I ran PET-OMAD-S calculations in UPET 0.3.1 for 11 crystals that contain nitrogen, and the table collects the resulting volume per atom, longitudinal speed of sound, elastic constant C13 and shear modulus.

```
crystal    structure  volume per atom (Å³)  longitudinal speed of sound (km/s)  C13 (GPa)  shear modulus (GPa)
Nb2WCN2         P3m1                10.588                               7.419     171.41                202.8
Hf5CN4          R-3m                11.546                               5.869     173.67                163.3
Zr3Hf4N7        R-3m                11.550                               6.348     188.17                146.1
Ti2NbCN2        P3m1                 9.906                               8.656     177.71                161.3
Ga5InAs5N       P3m1                21.628                               4.203      38.02                 21.3
TiMo3CN3        P3m1                 9.824                               8.399     195.08                197.0
InBAsN           R3m                14.778                               5.728      55.38                 61.1
YSc2GaN4      I4/mmm                11.657                               7.986     123.92                119.2
Ti3CN2         P-3m1                 9.468                               9.633     164.62                175.6
MgTiIn2N4      P-6m2                13.191                               6.257      94.55                 50.3
ZrHf2MoN4       P3m1                11.372                               6.246     196.07                128.5
```

On the whole, the volume per atom goes down as the shear modulus goes up: where the shear modulus is higher, the volume per atom is usually smaller. Nb2WCN2 goes against this. Its shear modulus is higher than that of Ti3CN2 (202.8 GPa against 175.6 GPa), yet its volume per atom is larger (10.588 Å³ against 9.468 Å³). The 3 crystals that contain indium have a mean shear modulus of 44.2 GPa, while the rest average 161.7 GPa.